Results for crystals of space group P-3m1: mean nearest-neighbour distance and density

The table below lists the mean nearest-neighbour distance and density of 10 crystals of space group P-3m1, all calculated with PBE+D3(BJ) in GPAW 26.7.0.

\begin{tabular}{lrr}
\hline
crystal & mean nearest-neighbour distance (Å) & density (g/cm³) \\
\hline
AlBAs2 & 2.174 & 4.5 \\
VTeS & 2.455 & 5.8 \\
PtSn2Se6 & 2.661 & 7.1 \\
ZrSn3Se8 & 2.708 & 5.9 \\
Bi2S & 2.956 & 8.8 \\
NbBrN & 2.326 & 6.0 \\
Zr2TiSe2S4 & 2.538 & 4.5 \\
PtSnSe4 & 2.629 & 7.8 \\
HfTi4Se10 & 2.569 & 6.1 \\
TiSn2Se2S4 & 2.563 & 4.8 \\
\hline
\end{tabular}

Bi2S comes out with the largest mean nearest-neighbour distance, at 2.956 Å, while AlBAs2 has the smallest mean nearest-neighbour distance, at 2.174 Å. There is a rough trend that the mean nearest-neighbour distance is larger where the density is higher. NbBrN and TiSn2Se2S4 go the other way. Although the density of NbBrN (6.0 g/cm³) is higher than that of TiSn2Se2S4 (4.8 g/cm³), the mean nearest-neighbour distance of NbBrN (2.326 Å) is smaller than that of TiSn2Se2S4 (2.563 Å). The same happens with PtSnSe4 and ZrSn3Se8. Of the two, PtSnSe4 has the higher density (7.8 g/cm³ vs. 5.9 g/cm³), while its mean nearest-neighbour distance (2.629 Å) is smaller than that of ZrSn3Se8 (2.708 Å).